### Results for films that contain silver: surface energy, mean nearest-neighbour distance and electron affinity

Using VASP at the PBEsol level, we calculated the surface energy, mean nearest-neighbour distance and electron affinity of 14 films that contain silver. The results are tabulated below.

| crystal | crystal structure | film | surface energy (J/m²) | mean nearest-neighbour distance (Å) | electron affinity (eV) |
|---|---|---|---|---|---|
| Ba2AgSb(110) | Heusler | 8.7 Å | 0.5 | 3.4833 | 2.8 |
| BaAgBi(11-20) | P6_3/mmc | 4.9 Å | 0.6 | 2.9488 | 2.9 |
| Ag2Te(010) | P2_1/c | 6.6 Å | 0.3 | 2.7125 | 4.4 |
| AgCl(001) | rock salt | 10.9 Å | 0.2 | 2.6916 | 4.5 |
| Y2CoAgSb2(11-20) | R3m | 4.6 Å | 1.1 | 2.5886 | 3.4 |
| InAgSe2(110) | I-42d | 10.7 Å | 0.3 | 2.5643 | 4.7 |
| GaAgTeSe(11-20) | P3m1 | 9.6 Å | -0.1 | 2.5199 | 4.5 |
| AlAgSe2(110) | I-42d | 10.4 Å | 0.4 | 2.4184 | 4.1 |
| AgBiS2(11-20) | R-3m | 4.0 Å | 0.3 | 2.4124 | 3.5 |
| AgBiTeO(100) | P4/nmm | 4.1 Å | 0.5 | 2.4060 | 3.8 |
| TiAg4S4(100) | I-42m | 11.8 Å | 0.5 | 2.3571 | 4.8 |
| CuAgS(010) | Cmcm | 10.1 Å | 0.4 | 2.2555 | 4.5 |
| NaAgO2(100) | C2/m | 8.4 Å | 0.3 | 2.0905 | 4.8 |
| AgReO4(001) | I4_1/a | 5.7 Å | 0.2 | 1.8587 | 5.3 |

The mean nearest-neighbour distance and the electron affinity broadly move in opposite directions: crystals with a larger mean nearest-neighbour distance mostly show a smaller electron affinity. AgCl(001) and AgBiS2(11-20) go against this tendency. AgCl(001) has the larger mean nearest-neighbour distance (2.6916 Å against 2.4124 Å), yet its electron affinity is larger (4.5 eV against 3.5 eV). Another such case is InAgSe2(110). Its mean nearest-neighbour distance is larger than that of AgBiTeO(100) (2.5643 Å and 2.4060 Å respectively), yet its electron affinity is larger (4.7 eV as opposed to 3.8 eV). Averaged over the 3 crystals that contain bismuth, the electron affinity is 3.4 eV. The remaining crystals average 4.3 eV. For Y2CoAgSb2(11-20), the mean nearest-neighbour distance is 2.5886 Å and the electron affinity 3.4 eV. For InAgSe2(110), the figures are 2.5643 Å and 4.7 eV, so a similar mean nearest-neighbour distance comes with a clearly different electron affinity.